Table of layer spacing and energy above the bulk for sheets that contain iodine

This entry lists 9 sheets that contain iodine together with their layer spacing and energy above the bulk, which I obtained from PET-OMat-S+D3(BJ) calculations in UPET 0.3.1.

| crystal | form | layer spacing (Å) | energy above the bulk (J/m²) |
|---|---|---|---|
| SbI3 | 2 layers | 6.86 | 0.215 |
| SnPbI4 | 3 layers | 6.99 | 0.187 |
| BiSbS2I2 | 2 layers | 8.43 | 0.448 |
| BiSbI6 | 3 layers | 6.87 | 0.214 |
| Bi2I5Br | 4 layers | 6.89 | 0.191 |
| ZrIN | 2 layers | 10.42 | 0.376 |
| AsI3 | 4 layers | 6.85 | 0.210 |
| CuAgI2 | 2 layers | 6.17 | 0.376 |
| GaCuI4 | 3 layers | 6.53 | 0.309 |

Of all entries, ZrIN comes out with the largest layer spacing (10.42 Å), while CuAgI2 has the smallest (6.17 Å). The energy above the bulk and the layer spacing appear unrelated here.